Calculations with HSE06@PBE in GPAW 26.7.0 provided the band gaps of 14 crystals of space group R-3m, which are summarized in the table below. These calculations start from structures that had previously been relaxed with r2SCAN. Only the mean atomic mass is not a calculated quantity here. It is fixed by the formula.

| crystal | band gap (eV) | mean atomic mass (u) |
|---|---|---|
| Li4HgP2 | 1.143 | 41 |
| K4ZnAs2 | 1.340 | 53 |
| AgBiO2 | 1.921 | 87 |
| MgS2 | 2.035 | 29 |
| Sr2NCl | 3.048 | 56 |
| HgPb2B2O6 | 3.063 | 67 |
| Al3GaH12 | 3.144 | 10 |
| RbYS2 | 3.381 | 60 |
| SiGe5N8 | 3.414 | 36 |
| SnCO4 | 3.664 | 32 |
| Ca2NCl | 3.694 | 32 |
| GeSnO4 | 3.961 | 43 |
| Cs2LiInCl6 | 4.735 | 60 |
| HfGeO4 | 6.166 | 53 |

- In this table, the band gap and the mean atomic mass show no clear relation to each other.
- Averaged over the 3 crystals that contain germanium, the band gap is 4.514 eV. For the remaining crystals the average is 2.833 eV.
- At the upper end of the band gap column stands HfGeO4 with 6.166 eV. At the lower end stands Li4HgP2 with 1.143 eV.